The table below lists the change in volume per atom and distance to the site's neighbours of 12 point defects in crystals that contain scandium, as calculated with PET-OMat-S in UPET.

```
crystal     crystal structure                                            defect  change in volume (%)  mean distance to neighbours (Å)
Sc2Al3GaN6               Amm2                                           4.17% C                 0.373                             2.11
Y3Sc2In3N8                 Pm                        Zr-doped, cell of 32 atoms                 0.649                             2.13
ScAl3O6                    R3                        Lu-doped, cell of 40 atoms                 0.791                             2.20
YSc4InN6                   Cm                        Hf-doped, cell of 24 atoms                 0.110                             2.24
Y2ScInO6                   R3                                          12.5% Zn                -1.302                             2.27
Sc2O3                    C2/m                        Pb-doped, cell of 30 atoms                 3.211                             2.33
YSc4N5                   I4/m                                             20% O                -0.931                             2.34
YSc2N3                   Pmmm                         O-doped, cell of 24 atoms                -0.248                             2.39
ScNi2             cubic Laves                        Fe-doped, cell of 24 atoms                 0.396                             2.41
YbScSi2                  Amm2  25% Ga, +0.75% biaxial strain in the (100) plane                 1.641                             2.52
ScNiSi                   Pnma                                          12.5% Hf                -0.233                             2.98
Sc3In                P6_3/mmc                                            25% Pb                 0.590                             3.21
```

Within this set of crystals, the distance to the site's neighbours does not appear to depend on the change in volume per atom in any systematic way. The mean change in volume per atom is -0.344 % among the 5 crystals that contain yttrium and 0.967 % among those that do not. Pb-doped Sc2O3 stands at the upper end of the range, with a change in volume per atom of 3.211 %, and Y2ScInO6 with 12.5% Zn at the lower end, with -1.302 %.